This table collects calculated formation energy, lattice parameter a and density for 18 crystals of space group P2/m, obtained with rev-vdW-DF2 in VASP 6.6.1. The mean atomic mass is not a calculated result but follows from the formula.

```
crystal     mean atomic mass (u)  formation energy (eV/atom)  a (Å)  density (g/cm³)
PtSnS4                     73.67                      -0.519  5.424              5.9
CrAsSe4                    73.80                      -0.250  5.487              5.8
TiPtS4                     61.86                      -0.896  5.598              5.4
HfPtS4                     83.64                      -1.022  5.739              6.8
ZrPtS4                     69.09                      -1.001  5.745              5.6
TaMoSe2S2                  83.16                      -0.917  5.756              6.9
NbCrSe2S2                  61.16                      -0.798  5.791              5.2
NbReTe2Se2                115.38                      -0.298  5.875              8.4
TiPtTe4                   125.56                      -0.448  5.995              7.8
TiPtTe2S2                  93.71                      -0.681  6.060              6.8
TaFeTe4                   124.53                      -0.144  6.216              8.0
ZrMoTe4                   116.26                      -0.448  6.440              7.2
ZrSnTe4                   120.06                      -0.462  6.496              6.3
ZrHfTe2Se2                113.81                      -1.093  6.534              6.8
HfSnTe4                   134.60                      -0.432  6.537              7.0
Sn2Se3S                    84.40                      -0.377  6.612              5.5
SbAsTeSe2                  96.44                      -0.110  7.009              6.0
Sb4Te5Se                  120.40                      -0.155  7.387              6.3
```

- The largest lattice parameter a in the table belongs to Sb4Te5Se (7.387 Å), the smallest to PtSnS4 (5.424 Å).
- The mean atomic mass generally follows the lattice parameter a: a larger lattice parameter a mostly comes with a higher mean atomic mass.
- Compare Sn2Se3S and TiPtTe4: the lattice parameter a is 6.612 Å for Sn2Se3S and 5.995 Å for TiPtTe4, yet the mean atomic mass of Sn2Se3S, 84.40 u, is lower than that of TiPtTe4, 125.56 u.
- In the series TiPtS4 5.598 Å, ZrPtS4 5.745 Å, HfPtS4 5.739 Å, one element moves down its group, but the lattice parameter a neither rises nor falls throughout.
- The 10 crystals that contain tellurium have a mean lattice parameter a of 6.455 Å, the others a mean of 5.769 Å.

These calculations do not show whether all of these crystals can be made, and some exist only on paper.